I calculated the transverse speed of sound, density, Poisson's ratio and longitudinal speed of sound of 8 crystals of space group C2/m with SevenNet-l3i5, using SevenNet, and collected the results in the following table.

```
crystal     transverse speed of sound (km/s)  density (g/cm³)  Poisson's ratio  longitudinal speed of sound (km/s)
Mg6ZnO7                                 4.84             3.94           0.2350                                8.22
Ta2Nb3C5                                3.98            10.24           0.2754                                7.16
TaSbO5                                  3.44             6.42           0.3205                                6.68
LuScTi2O7                               3.08             4.65           0.3485                                6.40
TiTa2Nb2N5                              2.58            10.34           0.3833                                5.93
Ag2Sb8O21                               2.75             6.79           0.3616                                5.90
Ni4Pd                                   2.50             9.53           0.3580                                5.32
In2Ni3Bi2                               1.59             9.89           0.3723                                3.52
```

Of all the crystals in the table, TiTa2Nb2N5 had the highest Poisson's ratio (0.3833), and Mg6ZnO7 had the lowest Poisson's ratio (0.2350). Crystals with a higher Poisson's ratio tended to have a lower transverse speed of sound. This did not hold for TiTa2Nb2N5 and Ni4Pd. The Poisson's ratio of TiTa2Nb2N5 was higher, 0.3833 against 0.3580, yet its transverse speed of sound was higher, 2.58 km/s against 2.50 km/s.